**Maximum gap near the Fermi level and distance to the site's neighbours for a set of point defects in crystals that contain germanium**

The table below lists the maximum gap near the Fermi level and distance to the site's neighbours of 9 point defects in crystals that contain germanium. I calculated all values with r2SCAN+rVV10 in the unnamed code.

```
crystal    crystal structure                      defect  max. gap near the Fermi level (eV)  mean distance to neighbours (Å)
Ge3N4                 P6_3/m                    4.17% Ni                                 1.0                             1.86
Ge                  P6_3/mmc  Co-doped, cell of 48 atoms                                 0.2                             2.27
Ge4SnTe4S                R3m                      25% Br                                 0.4                             2.99
GeSe                    Pnma  Co-doped, cell of 32 atoms                                 0.7                             2.36
In2Ge2O7               Fd-3m  Si-doped, cell of 44 atoms                                 2.1                             1.79
CaTiGeO5                C2/c  Bi-doped, cell of 32 atoms                                 1.3                             2.09
GeO2                    Pbcn  Ni-doped, cell of 24 atoms                                 1.6                             1.87
Mg2GeO4               spinel  Ag-doped, cell of 56 atoms                                 2.3                             2.22
GeSb2Te4                 R3m  Pb-doped, cell of 28 atoms                                 0.2                             3.04
```

The distance to the site's neighbours ranges from 1.79 Å for Si-doped In2Ge2O7 up to 3.04 Å for Pb-doped GeSb2Te4. A larger distance to the site's neighbours tends to come with a smaller maximum gap near the Fermi level here, although the pattern is not strict.

There are exceptions, such as Ag-doped Mg2GeO4 and Ge3N4 with 4.17% Ni: Ag-doped Mg2GeO4 has the larger distance to the site's neighbours (2.22 Å against 1.86 Å), yet its maximum gap near the Fermi level is larger (2.3 eV against 1.0 eV). I split the table into the 4 crystals that contain oxygen and the remaining ones. Their mean distances to the site's neighbours are 1.99 Å and 2.50 Å.